### Band gap, effective hole mass and effective electron mass computed for a set of crystals of four elements

For 9 crystals of four elements, the band gap, effective hole mass and effective electron mass were calculated with PBE in CP2K and are given in the table. Before these calculations, the structures were relaxed with PBEsol. The mean atomic mass column is derived from the formula, not from the calculations.

\begin{tabular}{lrrrrr}
\hline
crystal & structure & band gap (eV) & mean atomic mass (u) & hole mass (mₑ) & electron mass (mₑ) \\
\hline
Cd10Te8SeS & Pm & 0.38 & 112.8 & 0.1 & 0.060 \\
Ba2SrSc2S6 & I4mm & 1.10 & 58.6 & 0.6 & 0.958 \\
SiGe2SnO8 & Imm2 & 1.64 & 35.0 & 1.5 & 0.246 \\
KScTi2O6 & I-42m & 2.04 & 27.6 & 1.1 & 1.258 \\
BaTaSbO6 & P312 & 2.75 & 59.6 & 2.0 & 0.560 \\
Al3GaSbAs3 & Ima2 & 0.53 & 62.1 & 0.2 & 0.136 \\
ZrTiNi2Sn2 & P-4m2 & 0.51 & 82.3 & 0.8 & 0.643 \\
HfSi2SnO8 & I-4m2 & 2.77 & 40.1 & 2.2 & 0.426 \\
Hf2SiGeO8 & P3m1 & 3.74 & 48.8 & 1.5 & 0.599 \\
\hline
\end{tabular}

A larger effective hole mass mostly goes with a larger band gap in this table. Compared with Hf2SiGeO8, BaTaSbO6 goes against the tendency. Its effective hole mass is larger (2.0 mₑ against 1.5 mₑ), but its band gap is smaller (2.75 eV against 3.74 eV). For the 5 crystals that contain oxygen, the mean effective hole mass is 1.7 mₑ, against 0.4 mₑ for the rest. Calculations of this kind do not show whether all of these crystals can be made. Some of them exist only on paper.